Computed density and lattice parameter a of selected crystals of space group P3m1 that contain carbon

Calculations were carried out with UPET at the PET-OMAD-S level for 11 crystals of space group P3m1 that contain carbon. The density and lattice parameter a obtained are listed below. Unlike the other quantities, the mean atomic mass follows from the composition alone and was not obtained from the calculations.

| crystal | density (g/cm³) | mean atomic mass (u) | a (Å) |
|---|---|---|---|
| TiSi5C6 | 3.345 | 22 | 3.110 |
| Nb5MoB3C3 | 7.706 | 52 | 3.215 |
| ZrSi7C8 | 3.614 | 24 | 3.124 |
| TiSiC2 | 3.579 | 25 | 3.218 |
| SiGePbC | 6.741 | 80 | 3.809 |
| ZrNbWC3 | 9.965 | 67 | 3.181 |
| Ti2AlW2C3 | 9.323 | 66 | 3.028 |
| WSi3C4 | 6.006 | 40 | 3.084 |
| WMoSi2C4 | 6.955 | 48 | 3.101 |
| Nb3VC2 | 7.509 | 59 | 3.055 |
| ZrSi3Ge2C2 | 4.805 | 43 | 3.157 |

Of all entries, SiGePbC has the largest lattice parameter a and Ti2AlW2C3 the smallest, with 3.809 Å and 3.028 Å respectively. The density and the lattice parameter a appear to be unrelated within this set.